The data cover 9 crystals of three elements. Their volume per atom, Debye temperature and elastic constant C12 were computed in UPET at the PET-OMat-S level. The mean atomic mass is not a result of the calculations. It follows from the formula.

| crystal | volume per atom (Å³) | elastic Debye temperature (K) | mean atomic mass (u) | C12 (GPa) |
|---|---|---|---|---|
| Ti2AlCo (P4/mmm) | 14.7 | 381.14 | 45.4 | 73.45 |
| SrRuO3 (cubic perovskite) | 12.5 | 446.34 | 47.3 | 106.25 |
| CoNiCu2 (P4mm) | 11.3 | 413.10 | 61.2 | 74.89 |
| AlGaRu2 (Heusler) | 13.7 | 441.91 | 74.7 | 154.09 |
| W3MoN4 (P-6m2) | 10.3 | 469.62 | 87.9 | 208.91 |
| WSBr (F-43m) | 21.5 | 227.82 | 98.6 | 35.07 |
| Sn2TeS (P4/mmm) | 29.3 | 206.55 | 99.3 | 52.36 |
| NiAuSn2 (R3) | 20.4 | 190.07 | 123.3 | 83.24 |
| SnPb2Se3 (P-3m1) | 29.3 | 191.04 | 128.3 | 23.64 |

In most cases, the crystal with the larger volume per atom has the lower Debye temperature. Some pairs break this pattern. Sn2TeS and NiAuSn2 form an exception. The volume per atom of Sn2TeS is 29.3 Å³, against 20.4 Å³ for NiAuSn2. The Debye temperature of Sn2TeS is 206.55 K, which is higher than the 190.07 K of NiAuSn2. Among these crystals, the Debye temperature is highest for W3MoN4 (469.62 K). It is lowest for NiAuSn2 (190.07 K). Among the crystals, 3 contain tin. Their mean Debye temperature is 195.89 K, against 396.65 K for the rest.